Below are the gap between filled and empty levels and defect formation energy of 10 point defects in crystals that contain selenium. All values were calculated with PBEsol using VASP 6.6.1.

| crystal | crystal structure | defect | gap between filled and empty levels (eV) | defect formation energy (eV) |
|---|---|---|---|---|
| MgZnSe2 | P3m1 | Zn-on-Mg antisite (site 2 of 3), cell of 36 atoms | 1.52 | 1.10 |
| Zn3SeS2 | R3m | S vacancy (site 1 of 2), cell of 23 atoms | 1.31 | 3.75 |
| PtSnTeSe2S | – | Se-on-Pt antisite, sheet, cell of 36 atoms | 1.02 | 1.62 |
| Be4TeSe3 | P-43m | Be interstitial, cell of 33 atoms | 0.60 | 3.69 |
| Cd2SeS | P-4m2 | S-on-Se antisite, +3% biaxial strain in the (001) plane, cell of 32 atoms | 0.58 | -0.11 |
| Pb4TeSe2S | Pmm2 | Te-on-S antisite, cell of 32 atoms | 0.04 | 0.24 |
| Zn2Cd4Se3S3 | P3m1 | Cd vacancy (site 3 of 4), cell of 35 atoms | 0.00 | 2.96 |
| Zn2Hg3Te4Se | R3m | Zn vacancy (next to 4 Te), cell of 29 atoms | 0.00 | 1.76 |
| Ge3TeSeS | P3m1 | S vacancy, cell of 23 atoms | 0.00 | 2.32 |
| Bi2SeO2 | I4/mmm | H interstitial, cell of 26 atoms | 0.00 | 1.00 |

For this set of crystals, gap between filled and empty levels and defect formation energy vary without any clear connection. All defects are taken as neutral, with energies referred to atoms exchanged with the pure elements.